The following table gives density of states near the Fermi level and work function for 8 films that contain titanium. Each value is a calculated one. The method is revPBE, and the program is GPAW. The geometries come from an earlier relaxation with PBEsol.

| crystal | crystal structure | film | DOS within 0.2 eV of the Fermi level (states/eV per atom) | work function (eV) |
|---|---|---|---|---|
| Ti2CoCuSb2(11-20) | R3m | 4.2 Å | 1.537 | 4.06 |
| Ti3H4F2(101) | – | 8 Å, F at the surface | 0.519 | 3.72 |
| TiH2(101) | – | 8 Å, H at the surface | 0.510 | 3.94 |
| TiMoN2(10-10) | P-3m1 | 9.8 Å | 0.470 | 3.99 |
| TiIrO4(010) | Cmmm | 12.9 Å | 0.459 | 5.83 |
| Ti3H4Cl2(101) | – | 8 Å, Cl at the surface | 0.401 | 3.63 |
| TiN(110) | rock salt | 8.9 Å | 0.386 | 2.88 |
| TiC(001) | rock salt | 8.6 Å | 0.177 | 4.32 |

In this table, the density of states near the Fermi level of Ti2CoCuSb2(11-20) is the highest, at 1.537 states/eV per atom. That of TiC(001) is the lowest, at 0.177 states/eV per atom. In this set, the density of states near the Fermi level does not follow the work function in any clear way. Ti2CoCuSb2(11-20) and TiMoN2(10-10) have nearly the same work function, 4.06 eV and 3.99 eV. Their density of states near the Fermi level differs clearly: 1.537 states/eV per atom against 0.470 states/eV per atom.